Band gap, electron affinity and ionisation energy for a set of films with (100) faces

Here we give the band gap, electron affinity and ionisation energy of 6 films with (100) faces. The values come from PBE0@PBE calculations in GPAW. The crystal structures were relaxed beforehand with PBE.

| crystal | crystal structure | film | band gap (eV) | electron affinity (eV) | ionisation energy (eV) |
|---|---|---|---|---|---|
| SiO2(100) | P4_2/mnm | 8.5 Å | 7.27 | 3.16 | 10.43 |
| HfO2(100) | P4_2/nmc | 9.0 Å | 5.47 | 1.15 | 6.62 |
| SnPbSe2(100) | P4/nmm | 6.5 Å | 1.50 | 3.59 | 5.09 |
| AlGa3BP5(100) | – | 9 Å, B at the surface | 2.20 | 4.06 | 6.27 |
| CaCdF4(100) | Pmmn | 5.8 Å | 6.50 | 2.41 | 8.91 |
| BaBrCl(100) | P4/nmm | 9.9 Å | 6.60 | 1.43 | 8.02 |

The band gap ranges from 1.50 eV for SnPbSe2(100) to 7.27 eV for SiO2(100). The table shows a trend. When the ionisation energy is higher, the band gap is mostly larger too. BaBrCl(100) and CaCdF4(100) are a counterexample. With 8.91 eV against 8.02 eV, CaCdF4(100) has the higher ionisation energy. But its band gap is smaller: 6.50 eV, against 6.60 eV for BaBrCl(100).